Computed density and lattice parameter b for crystals of space group Immm that contain nitrogen

For 12 crystals of space group Immm that contain nitrogen, the table gives the density and lattice parameter b. These are calculated values, obtained with PET-OMat-S+D3(BJ) in UPET 0.3.1.

| crystal | density (g/cm³) | b (Å) |
|---|---|---|
| Sc4InN5 | 5.256 | 4.52 |
| Al2GaN3 | 5.306 | 4.11 |
| Sc3In2N5 | 6.104 | 4.57 |
| GaIn2N3 | 8.046 | 4.58 |
| Al2InN3 | 5.953 | 4.33 |
| Y2InN3 | 6.671 | 4.85 |
| Sc2GaN3 | 5.192 | 4.48 |
| Sc2InN3 | 5.830 | 4.55 |
| Sc4AlN5 | 4.299 | 4.44 |
| Lu2In3N5 | 9.836 | 4.72 |
| Sc3Al2N5 | 4.265 | 4.39 |
| Sc2AlN3 | 4.259 | 4.42 |

Crystals with a larger lattice parameter b mostly have a higher density as well, though the trend is not strict. Compare Sc2GaN3 and Al2InN3. The lattice parameter b is larger for Sc2GaN3 (4.48 Å against 4.33 Å), but the density of Sc2GaN3 is lower (5.192 g/cm³ against 5.953 g/cm³), contrary to the trend. The density is highest for Lu2In3N5, with 9.836 g/cm³, and lowest for Sc2AlN3, with 4.259 g/cm³.